The table below lists the defect formation energy and gap between filled and empty levels of 11 point defects in crystals that contain chlorine, all of which were calculated with LDA in VASP.

| crystal | crystal structure | defect | defect formation energy (eV) | gap between filled and empty levels (eV) |
|---|---|---|---|---|
| Na2BrCl | R-3m | Cl-on-Br antisite, cell of 28 atoms | −0.33 | 4.24 |
| Li3ClO | Pm-3m | O vacancy, cell of 39 atoms | 7.45 | 1.42 |
| CrClO | – | Cl vacancy, sheet, cell of 23 atoms | 3.11 | 0.51 |
| CsICl2 | R-3m | Cl vacancy, cell of 31 atoms | 2.03 | 0.48 |
| CaClF | P4/nmm | Cl vacancy, +0.75% biaxial strain in the (001) plane, cell of 23 atoms | 4.85 | 0.25 |
| Ba4ICl7 | Pm | Cl vacancy (site 6 of 7), cell of 23 atoms | 4.55 | 0.02 |
| TiBrCl | P4/nmm | Ti vacancy, cell of 23 atoms | −0.48 | 0.00 |
| La2I3Cl3 | Amm2 | La interstitial, cell of 25 atoms | 0.65 | 0.00 |
| Cs2SnCl6 | Fm-3m | H interstitial, cell of 37 atoms | 0.90 | 0.00 |
| Na3ClO | Pm-3m | Na vacancy, cell of 34 atoms | 2.96 | 0.00 |
| Li6BrCl5 | P2/m | Li vacancy (site 4 of 4), cell of 23 atoms | 4.64 | 0.00 |

No evident connection between the gap between filled and empty levels and the defect formation energy can be read from the table. All defects considered are neutral, with energies given for atoms exchanged with the pure elements.